The table lists the lattice parameter c and maximum atomic spin moment of 8 crystals of space group P6/m that contain boron, calculated with PBE in VASP.

\begin{tabular}{lrr}
\hline
crystal & c (Å) & max. spin moment of an atom (μB) \\
\hline
Nb7Mn6B2C6 & 3.05 & 1.1 \\
Ta7Fe6B2C6 & 3.02 & 0.8 \\
Nb7Mn6B6C2 & 3.12 & 0.0 \\
Nb7Ni6B8 & 3.33 & 0.0 \\
V7Co6B2C6 & 2.83 & 2.1 \\
Nb7Mn6B8 & 3.15 & 0.1 \\
Ti7Co6B8 & 3.14 & 0.0 \\
Co6W7B8 & 3.23 & 0.0 \\
\hline
\end{tabular}

The largest lattice parameter c in the table belongs to Nb7Ni6B8, at 3.33 Å, and the smallest to V7Co6B2C6, at 2.83 Å. Crystals with a larger lattice parameter c tend to have a smaller maximum atomic spin moment.

Nb7Mn6B8 and Nb7Mn6B6C2 are one exception to this tendency: Nb7Mn6B8 has the larger lattice parameter c (3.15 Å against 3.12 Å), yet its maximum atomic spin moment is larger (0.1 μB against 0.0 μB). Crystals that contain carbon, 4 in number, have a mean lattice parameter c of 3.00 Å, while the rest average 3.21 Å. These results do not establish that every crystal listed can be synthesised. Some of the crystals are known only from calculations.